### Density of states near the Fermi level, surface energy and work function of films with (100) faces that contain phosphorus

The table contains 10 films with (100) faces that contain phosphorus together with their density of states near the Fermi level, surface energy and work function, which were calculated with PBE in GPAW.

```
crystal        crystal structure    film  DOS within 0.2 eV of the Fermi level (states/eV per atom)  surface energy (J/m²)  work function (eV)
TaNbP2(100)                 Imm2   6.6 Å                                                        0.6                  2.396                 4.1
Co2ReWP2(100)             Pmn2_1   3.8 Å                                                        1.1                  2.266                 4.9
Mo2AsP(100)               Pmn2_1   8.3 Å                                                        0.8                  1.751                 4.4
MoP2(100)                   C2/m  14.9 Å                                                        0.4                  1.448                 4.6
YCoCuP2(100)               I-4m2   5.8 Å                                                        0.7                  1.437                 4.1
ScCuP2(100)               P4/nmm   5.4 Å                                                        0.4                  1.405                 4.6
CaCo2P2(100)              I4/mmm   7.7 Å                                                        0.5                  1.239                 4.1
NaMnP(100)                P4/nmm   9.4 Å                                                        0.5                  0.948                 3.1
BaNi2P2(100)              I4/mmm   5.9 Å                                                        0.6                  0.859                 3.3
KMnP(100)                 P4/nmm   7.6 Å                                                        0.6                  0.660                 3.0
```

When the crystals were compared, those with a larger work function mostly also had a higher surface energy. ScCuP2(100) and TaNbP2(100) went against this. With 4.6 eV, ScCuP2(100) had a larger work function than TaNbP2(100), which had 4.1 eV. Even so, the surface energy of ScCuP2(100), 1.405 J/m², was lower than that of TaNbP2(100), 2.396 J/m². Of all the crystals in the table, Co2ReWP2(100) had the largest work function (4.9 eV), and KMnP(100) had the smallest work function (3.0 eV).